**Crystals that contain ruthenium: calculated density, Debye temperature, Young's modulus and longitudinal speed of sound**

The values below are density, Debye temperature, Young's modulus and longitudinal speed of sound of 17 crystals that contain ruthenium, computed with r2SCAN as implemented in the unnamed plane-wave code.

```
crystal             structure  density (g/cm³)  elastic Debye temperature (K)  Young's modulus (GPa)  longitudinal speed of sound (km/s)
CuPtIrRu                 P4mm            16.74                          402.6                    360                                 5.2
CuPtIrRu                 P3m1            16.53                          346.1                    273                                 4.9
Rh3Ru              Cu3Au type            12.46                          526.3                    450                                 6.6
ThRu3B2                P6/mmm            11.41                          433.2                    286                                 5.8
TiAlIrRu                 P4mm            10.94                          454.7                    306                                 6.0
PdRuGe           half-Heusler             9.79                          312.7                    147                                 5.1
HfPdRuSi2               I-4m2             9.61                          411.7                    236                                 5.8
RuPbO3       cubic perovskite             9.51                          427.6                    220                                 5.6
Al2RhRu               Heusler             8.13                          564.0                    330                                 7.0
Ti2RuMo                P4/mmm             8.08                          423.8                    211                                 6.2
Al4NiRu3                Im-3m             7.56                          569.9                    310                                 7.0
Al6Co2RhRu3              Cmmm             7.49                          579.5                    313                                 7.1
FeRuSe4                  P2/m             7.49                          450.3                    229                                 5.9
Al4Co3Ru                Im-3m             6.77                          661.7                    346                                 7.6
Ti2AlRu                P4/mmm             6.14                          424.6                    162                                 6.3
BaCaAlRuO6              F-43m             5.73                          635.4                    272                                 7.6
Sc4Al3Ru                Im-3m             4.08                          487.6                    154                                 6.7
```

The highest density in the table belongs to CuPtIrRu (P4mm) (16.74 g/cm³), the lowest to Sc4Al3Ru (4.08 g/cm³). In this table, the longitudinal speed of sound tends to fall as the density rises. The tendency does not hold for Rh3Ru and RuPbO3. With 12.46 g/cm³ against 9.51 g/cm³, Rh3Ru leads in density, while its longitudinal speed of sound of 6.6 km/s is higher than the 5.6 km/s of RuPbO3. Another counterexample is found in Al2RhRu and FeRuSe4. With 8.13 g/cm³, Al2RhRu has a higher density than FeRuSe4 with 7.49 g/cm³, while its longitudinal speed of sound (7.0 km/s) is higher than that of FeRuSe4 (5.9 km/s).